Density and mean nearest-neighbour distance for crystals that contain tantalum

This table gives the density and mean nearest-neighbour distance of 13 crystals that contain tantalum. The values come from PET-OMAD-S calculations run in UPET. Unlike the other columns, the mean atomic mass is fixed by the formula.

```
crystal             density (g/cm³)  mean nearest-neighbour distance (Å)  mean atomic mass (u)
TaNbB2 (Amm2)                10.976                               2.1368                    74
HfTa6C7 (Immm)               14.416                               2.2209                    96
TaWMoP3 (Cm)                 10.513                               2.4463                    92
Na2TaNbO6 (P4/mmm)            5.615                               2.1348                    42
YTaO4 (P-4m2)                 8.261                               2.1030                    56
ScTaB2 (Pmn2_1)               8.710                               2.1225                    62
Cs2TaNbS6 (Fm-3m)             5.293                               2.6265                    73
TaW4CN4 (P-6m2)              15.946                               2.1794                    98
Ta2PbO6 (Pnma)                9.209                               2.0151                    74
LaTaO4 (Cmc2_1)               7.535                               2.0350                    64
TaVB4 (Immm)                  9.043                               1.9459                    46
TaAsP (P2/c)                  9.545                               2.5072                    96
Ta3Mo3CN5 (P2)               12.241                               2.1802                    76
```

The largest value of the density is 15.946 g/cm³, for TaW4CN4. The smallest is 5.293 g/cm³, for Cs2TaNbS6. The density and the mean atomic mass tend to rise together. Where the density is higher, the mean atomic mass is mostly higher too.

Against the trend, the mean atomic mass of TaVB4 is lower than that of Cs2TaNbS6, at 46 u against 73 u. This holds although the density of TaVB4 is higher, at 9.043 g/cm³ against 5.293 g/cm³. Density is mean atomic mass over volume per atom. Cs2TaNbS6 has heavier atoms than TaVB4. Its volume per atom is larger, at 22.965 Å³ against 8.420 Å³. This outweighs the mass, so Cs2TaNbS6 is less dense. Ta2PbO6 and TaVB4 agree closely in density, with 9.209 g/cm³ and 9.043 g/cm³. They differ clearly in mean atomic mass, with 74 u and 46 u.

Whether all of these crystals can be produced is not settled by these calculations. Some are known only as computed structures.